# Films that contain lead: calculated density of states near the Fermi level and work function

For 12 films that contain lead, the density of states near the Fermi level and work function given below were calculated with LDA using GPAW. The geometries come from an earlier relaxation with PBEsol.

| crystal | crystal structure | film | DOS within 0.2 eV of the Fermi level (states/eV per atom) | work function (eV) |
|---|---|---|---|---|
| In2PbTe3(110) | – | 13 Å, Pb at the surface | 0.34 | 4.299 |
| SiGePbC(11-20) | R3m | 5.7 Å | 0.53 | 4.707 |
| Hf5Ge3Pb2Te5(100) | – | 10 Å, Pb at the surface | 0.36 | 4.468 |
| Li2AgPb(110) | F-43m | 9.4 Å | 0.39 | 4.230 |
| Si3GeSn6Pb2(010) | – | 8 Å, Pb at the surface | 0.46 | 4.196 |
| Sn2Pb3(0001) | – | 15 Å, Sn at the surface | 0.65 | 4.248 |
| Sc2ZnPb(110) | P4/mmm | 4.9 Å | 0.91 | 4.168 |
| NaLi4Ag2Pb(110) | – | 9 Å, Na at the surface | 0.39 | 2.901 |
| RhPb(10-10) | – | 11 Å, Pb at the surface | 0.64 | 4.441 |
| Li4MgAg2Pb(110) | – | 9 Å, Mg at the surface | 0.35 | 3.804 |
| Hf2Ge3Pb(100) | – | 8 Å, Pb at the surface | 0.59 | 4.476 |
| PbBi(001) | rock salt | 16.0 Å | 0.74 | 4.494 |

- The work function ranges from 2.901 eV for NaLi4Ag2Pb(110) to 4.707 eV for SiGePbC(11-20).
- In this table, the work function and the density of states near the Fermi level show no clear relation.
- The 3 crystals that contain lithium have a mean work function of 3.645 eV, the others one of 4.389 eV.